Each row of the table corresponds to one of 6 crystals of space group Pm-3m and gives its density of states near the Fermi level and net spin moment per atom. The values were calculated with LDA using PySCF. The geometries come from an earlier relaxation with PBEsol and were kept as they were for the present calculations.

```
crystal  DOS within 0.2 eV of the Fermi level (states/eV per atom)  net moment per atom (μB)
Mn3GeC                                                        0.66                     0.595
GdRh3B                                                        0.68                     1.382
Mn3AlC                                                        0.77                     0.798
Mn3GaC                                                        0.79                     0.830
Mn3NiN                                                        0.91                     1.541
Fe3NiN                                                        0.99                     1.577
```

The density of states near the Fermi level ranges from 0.66 states/eV per atom for Mn3GeC up to 0.99 states/eV per atom for Fe3NiN. The net spin moments per atom and densities of states near the Fermi level in the table broadly rise together, so that a crystal with a larger net spin moment per atom usually also has a higher density of states near the Fermi level. An example that runs the other way is GdRh3B, whose net spin moment per atom of 1.382 μB is larger than the 0.798 μB of Mn3AlC, while its density of states near the Fermi level, 0.68 states/eV per atom, is lower than the 0.77 states/eV per atom found for Mn3AlC.